Here we list 12 point defects in crystals that contain germanium together with their defect formation energy, outward shift of the neighbours and maximum shift of a host atom. The values are results of PET-OMat-S+D3(BJ) calculations that we run in UPET.

| crystal | crystal structure | defect | defect formation energy (eV) | mean outward shift of neighbours (Å) | max. shift of a host atom (Å) |
|---|---|---|---|---|---|
| Li2GeTeO6 | R3 | Te-on-Li antisite (3-fold site), cell of 40 atoms | 5.58 | 0.2 | 0.328 |
| Si2GeN4 | Pm | N vacancy (site 1 of 8), cell of 27 atoms | 3.94 | −0.1 | 0.292 |
| Mg2HfGeO6 | R3 | Ge vacancy, cell of 39 atoms | 10.55 | 0.3 | 0.332 |
| Si2GeSn3N8 | Pm | Sn vacancy (site 2 of 3), cell of 27 atoms | 7.96 | 0.0 | 0.285 |
| ZnGeP2 | I-42d | Zn vacancy, cell of 31 atoms | 2.72 | −0.3 | 0.294 |
| Si6GeC5 | P31m | Si vacancy (site 1 of 3), cell of 35 atoms | 2.61 | 0.0 | 1.847 |
| Si5GeN8 | I-4 | Si vacancy (site 1 of 2), cell of 27 atoms | 10.51 | 0.1 | 0.202 |
| MgAg2GeTe4 | I-42m | Ge-on-Mg antisite, cell of 32 atoms | 1.89 | 0.0 | 0.026 |
| Al4GeO8 | C2/m | Al vacancy (4-fold site), cell of 25 atoms | 12.13 | 0.1 | 0.241 |
| TiHg4GeSe8 | C2 | Se vacancy (site 3 of 4), cell of 27 atoms | 1.69 | −0.6 | 1.024 |
| GeSiC2 | P-4m2 | Si-on-C antisite, cell of 32 atoms | 2.90 | 0.2 | 0.249 |
| GeSeS | P3m1 | S-on-Se antisite (site 1 of 2), cell of 24 atoms | −0.36 | 0.0 | 0.054 |

For maximum shift of a host atom, the values run between 0.026 Å for the Ge-on-Mg antisite in MgAg2GeTe4 and 1.847 Å for the Si vacancy in Si6GeC5. We find no clear link between outward shift of the neighbours and maximum shift of a host atom in these data.

Defect energies on this page are for neutral defects, with atoms exchanged with the pure elements.